## Crystals with the cubic Laves structure, calculated lattice parameter a and density

Values of lattice parameter a and density for 12 crystals with the cubic Laves structure are given below. They were calculated with VASP 6.6.1 at the r2SCAN level. Unlike the other columns, the mean atomic mass follows directly from the formula.

| crystal | mean atomic mass (u) | a (Å) | density (g/cm³) |
|---|---|---|---|
| Sr2Y | 88.0 | 10.37 | 3.15 |
| CsAl2 | 62.3 | 8.92 | 3.50 |
| Sb2P | 91.5 | 8.54 | 5.86 |
| InSe2 | 90.9 | 8.46 | 6.00 |
| In2B | 80.1 | 8.28 | 5.64 |
| Au2Bi | 201.0 | 8.03 | 15.47 |
| In2Ru | 110.2 | 7.77 | 9.35 |
| Mo2Br | 90.6 | 7.61 | 8.19 |
| WS2 | 82.7 | 7.06 | 9.37 |
| NbP2 | 51.6 | 7.02 | 5.94 |
| TaSi2 | 79.0 | 6.90 | 9.60 |
| TiCo2 | 55.2 | 6.65 | 7.50 |

Where the density is higher, the lattice parameter a is mostly smaller. The tendency does not hold for Au2Bi and TiCo2. Here Au2Bi has the higher density, 15.47 g/cm³ against 7.50 g/cm³, but a larger lattice parameter a, 8.03 Å against 6.65 Å.

Another case is In2Ru compared with NbP2. In2Ru has the higher density of the two, 9.35 g/cm³, while NbP2 has 5.94 g/cm³. However, the lattice parameter a of In2Ru is 7.77 Å, which is larger than the value for NbP2, 7.02 Å. Of all crystals listed, Sr2Y has the largest lattice parameter a (10.37 Å) and TiCo2 the smallest (6.65 Å).